Crystals of space group P4/mmm: volume per atom and density

The volume per atom and density listed here for 16 crystals of space group P4/mmm are calculated values. We obtained them with RPBE in VASP 6.6.1. Keep in mind that the mean atomic mass is fixed by the formula alone and is not a calculated result. Volumes calculated with RPBE tend to be a little larger than measured, which makes the densities slightly too low.

| crystal | volume per atom (Å³) | mean atomic mass (u) | density (g/cm³) |
|---|---|---|---|
| ScAlN2 | 10.401 | 25.0 | 3.989 |
| HfWO4 | 10.620 | 71.1 | 11.110 |
| ScGaN2 | 11.080 | 35.7 | 5.346 |
| MnFe3 | 11.525 | 55.6 | 8.014 |
| NiSi | 11.656 | 43.4 | 6.181 |
| HfTiC2 | 11.675 | 62.6 | 8.903 |
| CoCu | 11.893 | 61.2 | 8.551 |
| ScInN2 | 12.628 | 46.9 | 6.173 |
| OsTcO6 | 13.546 | 47.9 | 5.886 |
| Ti2MnIr | 14.317 | 85.7 | 9.942 |
| ZrHfPb2O6 | 14.834 | 78.0 | 8.732 |
| Ti2Al5W | 16.061 | 51.8 | 5.357 |
| Ti2TaAl5 | 16.496 | 51.4 | 5.179 |
| AuPt | 17.067 | 196.0 | 19.072 |
| AgSbSe2 | 24.797 | 96.9 | 6.489 |
| LiBi | 24.899 | 108.0 | 7.200 |

AuPt has the highest density in the table, at 19.072 g/cm³. The lowest density belongs to ScAlN2, at 3.989 g/cm³. As a rule, the mean atomic mass is higher where the density is higher. This is a tendency, not a strict law. HfWO4 and LiBi go against this tendency. HfWO4 has the higher density of the two (11.110 g/cm³ against 7.200 g/cm³), yet its mean atomic mass (71.1 u) is lower than that of LiBi (108.0 u). With a volume per atom of 24.899 Å³ against 10.620 Å³, LiBi is less dense than HfWO4 even though its atoms are heavier on average.